### Table of mean nearest-neighbour distance and elastic constant C44 for crystals with the rock-salt structure

Here are 15 crystals with the rock-salt structure with their mean nearest-neighbour distance and elastic constant C44. The values come from r2SCAN+rVV10 calculations run in VASP.

```
crystal  mean nearest-neighbour distance (Å)  C44 (GPa)
RbH                                     2.98        6.8
ZnO                                     2.13       89.0
CdO                                     2.35       50.8
LiCl                                    2.54       28.3
GeSe                                    2.80       32.7
YN                                      2.44      131.5
EuTe                                    3.25       14.9
VN                                      2.05      141.6
SnSb                                    3.06       20.4
YSb                                     3.10       28.0
ZrAs                                    2.72       39.8
YBi                                     3.15       25.4
TiN                                     2.12      179.1
PbSe                                    3.07       18.2
TiC                                     2.16      186.2
```

There is a rough inverse trend. A larger mean nearest-neighbour distance usually comes with a lower elastic constant C44. Compare YBi and RbH: YBi has a mean nearest-neighbour distance of 3.15 Å and RbH one of 2.98 Å, so YBi has the larger mean nearest-neighbour distance. Its elastic constant C44 is higher, though: 25.4 GPa for YBi, 6.8 GPa for RbH.